## Computed maximum atomic spin moment and surface energy for films that contain cobalt

For 8 films that contain cobalt, the maximum atomic spin moment and surface energy given below were obtained from PBE calculations carried out in FLEUR.

| crystal | crystal structure | film | max. spin moment of an atom (μB) | surface energy (J/m²) |
|---|---|---|---|---|
| Co3Ag(111) | Cu3Au type | 8.5 Å | 1.88 | 1.359 |
| Co2Ir(11-20) | CdI2 type | 6.6 Å | 1.94 | 2.440 |
| CoNi3Pt2(100) | C2/m | 12.8 Å | 2.01 | 1.353 |
| CoPt(110) | P4/mmm | 5.7 Å | 2.11 | 2.198 |
| Fe3Co2(0001) | R-3m | 4.1 Å | 2.67 | 2.563 |
| FeCo(010) | P2_1/m | 12.0 Å | 2.80 | 2.339 |
| TiMnCo2(110) | Heusler | 6.2 Å | 3.38 | 2.260 |
| MnCoPd2(110) | Pmmm | 6.7 Å | 4.01 | 1.463 |

A comparison of the surface energy and maximum atomic spin moment columns reveals no consistent trend. No crystal in the table exceeds the maximum atomic spin moment of MnCoPd2(110) (4.01 μB), and none falls below that of Co3Ag(111) (1.88 μB).